### Minimum direct gaps for a set of crystals of space group P6_3mc that contain sulfur

For 9 crystals of space group P6_3mc that contain sulfur, the table gives minimum direct gaps. The values come from HSE06 calculations that I run in VASP. The structures come from an earlier relaxation with PBE+D3(BJ), not with the method used here. The column with the mean atomic mass needs no calculation beyond the formula.

| crystal | mean atomic mass (u) | minimum direct gap (eV) |
|---|---|---|
| AlS | 30 | 3.22 |
| Al2SeS | 41 | 3.14 |
| HfS2 | 81 | 2.77 |
| GaS | 51 | 2.66 |
| WSeS | 98 | 2.20 |
| MoSeS | 69 | 2.11 |
| MoTeS | 85 | 1.85 |
| InS | 73 | 1.61 |
| In2SeS | 85 | 1.40 |

On the whole, the minimum direct gap falls as the mean atomic mass rises: where the mean atomic mass is higher, the minimum direct gap tends to be smaller. WSeS and InS go against this: WSeS has the higher mean atomic mass (98 u against 73 u), yet its minimum direct gap is larger, 2.20 eV against 1.61 eV. With one element going down a group (AlS 3.22 eV, GaS 2.66 eV, InS 1.61 eV), the minimum direct gap falls step by step.